# Crystals that contain platinum: minimum optical phonon frequency, formation energy and maximum zone-centre phonon frequency without LO shift

Calculations with r2SCAN+rVV10 in the unnamed plane-wave code give the minimum optical phonon frequency, formation energy and maximum zone-centre phonon frequency without LO shift of the 9 crystals that contain platinum shown in the table. The column for mean atomic mass reflects the formula alone, not the calculations.

\begin{tabular}{lrrrrr}
\hline
crystal & structure & min. optical phonon at Γ (cm⁻¹) & formation energy (eV/atom) & max. phonon at Γ, no LO shift (cm⁻¹) & mean atomic mass (u) \\
\hline
PtMoTe4 & P-6m2 & 25 & -0.162 & 274 & 133.57 \\
PtSnTe4 & P-3m1 & 29 & -0.290 & 178 & 137.36 \\
Pt2TeSe2S & P3m1 & 32 & -0.408 & 308 & 117.96 \\
PtTe2 & CdI2 type & 107 & -0.426 & 170 & 150.09 \\
Pt2SnS6 & P-3m1 & 24 & -0.539 & 368 & 77.91 \\
PtSnS4 & P-3m1 & 28 & -0.549 & 363 & 73.67 \\
NbPt3S8 & P-3m1 & -117 & -0.600 & 349 & 77.89 \\
Al3NiPt & P3m1 & 155 & -0.830 & 391 & 66.94 \\
ZrPtSe4 & P2/m & -105 & -0.909 & 242 & 100.36 \\
\hline
\end{tabular}

Mean atomic mass and formation energy tend to rise together, a higher mean atomic mass mostly going with a higher formation energy. ZrPtSe4 departs from this: its mean atomic mass is higher than that of PtSnS4 (100.36 u against 73.67 u), yet its formation energy is lower (-0.909 eV/atom against -0.549 eV/atom). A second deviation occurs between PtTe2 and PtMoTe4, where the higher mean atomic mass belongs to PtTe2 (150.09 u against 133.57 u) but the formation energy of PtTe2, -0.426 eV/atom, is lower than that of PtMoTe4, -0.162 eV/atom. The highest formation energy, -0.162 eV/atom, belongs to PtMoTe4, the lowest, -0.909 eV/atom, to ZrPtSe4. The formation energy averages -0.322 eV/atom among the 4 crystals that contain tellurium and -0.685 eV/atom among the rest.

Imaginary phonon frequencies are listed in the table as negative values. Their presence shows that the structure is unstable in the given form.